## Densities of states near the Fermi level of crystals of two elements

We consider 10 crystals of two elements. Their densities of states near the Fermi level were calculated at the WC level with Quantum ESPRESSO and are listed in the table. The calculations start from structures that had been relaxed with PBE. Only the mean atomic mass is not a computed quantity here, as it is determined by the formula.

| crystal | structure | DOS within 0.2 eV of the Fermi level (states/eV per atom) | mean atomic mass (u) |
|---|---|---|---|
| WO2 | rutile | 0.3 | 72 |
| Cu3Au | Cu3Au type | 0.3 | 97 |
| Hf2S | P6_3/mmc | 0.4 | 130 |
| Al2Sn | Immm | 0.5 | 58 |
| Ga4N | Pm-3m | 0.5 | 59 |
| Ta2Si | I4/mcm | 0.6 | 130 |
| W2C | P-31m | 0.6 | 127 |
| NiS | NiAs type | 0.7 | 45 |
| PbBi3 | Cm | 0.7 | 209 |
| NiPt | CsCl type | 1.7 | 127 |

Within this table, the mean atomic mass and the density of states near the Fermi level show no clear relation.